This memo covers 12 crystals that contain indium. Their volume per atom, density, effective hole mass and formation energy come from PBEsol calculations run in VASP 6.6.1 and are given in the table that follows.

| crystal | structure | volume per atom (Å³) | density (g/cm³) | hole mass (mₑ) | formation energy (eV/atom) |
|---|---|---|---|---|---|
| In2BN3 | P3m1 | 12.24 | 6.38 | 0.15 | 0.1256 |
| YScInN3 | Cmcm | 12.74 | 6.31 | 0.38 | -1.2274 |
| ZnIn2Te2Se2 | C2 | 29.80 | 5.64 | 0.15 | -0.4255 |
| LiLu4InS8 | F-43m | 22.98 | 5.56 | 0.50 | -1.7664 |
| Sc3InN4 | P2_1/m | 11.54 | 5.50 | 0.55 | -1.5055 |
| InAlSb2 | P-4m2 | 31.83 | 5.03 | 0.08 | -0.0858 |
| Sc6AlInN8 | Cm | 11.03 | 4.93 | 0.42 | -1.6646 |
| In6AsP5 | Cm | 25.84 | 4.92 | 0.09 | -0.1994 |
| Al2In2SbAs3 | Fmm2 | 26.89 | 4.86 | 0.09 | -0.2362 |
| Ga5In2P7 | R3m | 21.55 | 4.38 | 0.23 | -0.3172 |
| Al3GaIn3P7 | R3m | 22.45 | 3.76 | 0.29 | -0.3608 |
| Al4Ga3InAs2P6 | Pm | 21.51 | 3.70 | 0.22 | -0.4263 |

In most rows, a larger effective hole mass is paired with a lower formation energy. Treat this as a tendency, not a rule. When In2BN3 and In6AsP5 are compared, the tendency is reversed: In2BN3 has the larger effective hole mass, 0.15 mₑ against 0.09 mₑ, yet its formation energy is higher, 0.1256 eV/atom against -0.1994 eV/atom. A second exception is Ga5In2P7, which has a larger effective hole mass than ZnIn2Te2Se2 (0.23 mₑ against 0.15 mₑ), yet its formation energy is higher than that of ZnIn2Te2Se2 (-0.3172 eV/atom against -0.4255 eV/atom). Averaged over the 3 crystals that contain scandium, the formation energy is -1.4658 eV/atom, compared with -0.4102 eV/atom for the remaining crystals. Of the crystals listed, In2BN3 has the highest formation energy (0.1256 eV/atom) and LiLu4InS8 has the lowest formation energy (-1.7664 eV/atom).